### Overview of density and lattice parameter a in crystals of the CsCl type

The density and lattice parameter a shown here for 9 crystals of the CsCl type come from rSCAN calculations run in GPAW 26.7.0. Unlike the other columns, the mean atomic mass comes directly from the formula.

<table>
<tr><th>crystal</th><th>density (g/cm³)</th><th>a (Å)</th><th>mean atomic mass (u)</th></tr>
<tr><td>TiOs</td><td>13.5</td><td>3.0791</td><td>119</td></tr>
<tr><td>PbBi</td><td>11.0</td><td>3.9783</td><td>208</td></tr>
<tr><td>TiTa</td><td>10.9</td><td>3.2625</td><td>114</td></tr>
<tr><td>YAu</td><td>10.3</td><td>3.5873</td><td>143</td></tr>
<tr><td>AlRu</td><td>8.0</td><td>2.9843</td><td>64</td></tr>
<tr><td>NiO</td><td>7.2</td><td>2.5881</td><td>37</td></tr>
<tr><td>FeSi</td><td>6.8</td><td>2.7395</td><td>42</td></tr>
<tr><td>MgAg</td><td>6.1</td><td>3.3073</td><td>66</td></tr>
<tr><td>AlCu</td><td>5.8</td><td>2.9621</td><td>45</td></tr>
</table>

Where the mean atomic mass is higher, the lattice parameter a tends to be larger too. Not every pair follows this. For TiOs, the mean atomic mass is higher than for MgAg (119 u against 66 u), but the lattice parameter a is smaller (3.0791 Å against 3.3073 Å). Of all entries, PbBi has the largest lattice parameter a, at 3.9783 Å, and NiO the smallest, at 2.5881 Å.